## Calculated mean nearest-neighbour distance, electron affinity and surface energy for films with (001) faces

Unnamed-code calculations at the r2SCAN level provide the mean nearest-neighbour distance, electron affinity and surface energy listed here for 10 films with (001) faces.

```
crystal,crystal structure,film,mean nearest-neighbour distance (Å),electron affinity (eV),surface energy (J/m²)
LiNbO3(001),C2/c,14.7 Å,1.882,3.277,2.3
SiO2(001),P4_12_12,10.6 Å,1.587,3.941,2.2
RuWO4(001),P-42_1m,11.3 Å,1.874,5.351,1.8
TaInO4(001),P2/c,5.2 Å,1.905,3.791,1.4
ZrSiO4(001),I4_1/a,13.1 Å,1.729,3.167,1.1
CdO(001),P4_2/mnm,3.6 Å,2.053,4.550,1.0
LaYO3(001),C2/m,11.4 Å,2.279,1.221,0.8
Sr3SiO(001),Pnma,10.6 Å,2.636,1.605,0.6
Bi2SO2(001),Pnnm,7.6 Å,2.269,3.134,0.5
BaMoO4(001),I4_1/a,9.5 Å,1.929,2.776,0.4
```

As a rule, a higher surface energy goes with a larger electron affinity in this table, though not in every case. LiNbO3(001) and CdO(001) go against this tendency. The surface energy of LiNbO3(001) is higher (2.3 J/m² against 1.0 J/m²), but its electron affinity is smaller (3.277 eV against 4.550 eV). The largest electron affinity in the table belongs to RuWO4(001) (5.351 eV), the smallest to LaYO3(001) (1.221 eV).